### Data on crystals of space group P3m1 that contain tin: lattice parameter a and entropy at 298 K

All lattice parameter a and entropy at 298 K values for the 7 crystals of space group P3m1 that contain tin below were calculated in VASP at the PBEsol level.

| crystal | a (Å) | entropy at 298 K (J/(K·mol of atoms)) |
|---|---|---|
| Si5Sn | 3.97 | 23.78 |
| Si3Sn | 4.01 | 25.95 |
| Si2Sn | 4.10 | 27.72 |
| SiSn | 4.20 | 31.45 |
| CaGaSnH | 4.33 | 30.45 |
| SrGaSnH | 4.42 | 31.72 |
| BaGaSnH | 4.53 | 32.89 |

- At one end of the range stands BaGaSnH, whose entropy at 298 K of 32.89 J/(K·mol of atoms) is the highest in the table, and at the other end Si5Sn, with 23.78 J/(K·mol of atoms).
- In general, a larger lattice parameter a goes along with a higher entropy at 298 K in this set.
- CaGaSnH and SiSn go against this: CaGaSnH has the larger lattice parameter a of the two (4.33 Å against 4.20 Å), yet its entropy at 298 K is lower (30.45 J/(K·mol of atoms) against 31.45 J/(K·mol of atoms)).
- A mean entropy at 298 K of 27.23 J/(K·mol of atoms) is found for the 4 crystals that contain silicon, against 31.69 J/(K·mol of atoms) for all other entries.